Each row of the table below is one of 20 films with (100) faces. The columns give the work function and density of states near the Fermi level, which we calculated with r2SCAN+rVV10 in VASP 6.6.1. Before these calculations, the crystal structures had been relaxed with PBE.

```
crystal	crystal structure	film	work function (eV)	DOS within 0.2 eV of the Fermi level (states/eV per atom)
MnCrB8(100)	C2/m	10.8 Å	5.40	0.158
YPd2Sb2(100)	P4/nmm	8.9 Å	4.24	0.342
LaRhSi3(100)	I4mm	8.6 Å	4.06	0.429
Ti2SiC(100)	Pmn2_1	7.5 Å	3.83	0.435
NbMoAs4(100)	C2/m	16.8 Å	4.84	0.447
WSiGe(100)	Cmcm	9.3 Å	4.47	0.467
LaCu2Ge2(100)	I4/mmm	8.5 Å	4.05	0.480
ZrHf3N4(100)	Imm2	6.3 Å	4.12	0.513
LaPd2Sb2(100)	P4/nmm	4.7 Å	4.40	0.528
LaNi2B2C(100)	I4/mmm	3.8 Å	3.91	0.534
WMoN2(100)	Imm2	7.2 Å	4.56	0.569
WSi2(100)	I4/mmm	8.1 Å	5.18	0.590
TiVW2N2(100)	Imm2	8.4 Å	3.94	0.620
LiCoAs(100)	P4/nmm	9.4 Å	4.31	0.640
BaCuRuAs2(100)	I-4m2	4.1 Å	4.31	0.646
CoPtGe2(100)	Pmn2_1	5.4 Å	4.81	0.660
WGe2(100)	I4/mmm	6.7 Å	4.95	0.728
TaPd3(100)	I4/mmm	5.9 Å	4.67	0.741
W2Mo(100)	C2/m	9.5 Å	4.12	0.969
IrMo(100)	Pmma	6.7 Å	5.03	1.098
```

The density of states near the Fermi level was highest for IrMo(100) at 1.098 states/eV per atom and lowest for MnCrB8(100) at 0.158 states/eV per atom. We looked for a trend between the density of states near the Fermi level and the work function and did not find one in this table. Averaged over the 4 crystals that contain molybdenum, the density of states near the Fermi level was 0.771 states/eV per atom. Averaged over the others, it was 0.532 states/eV per atom.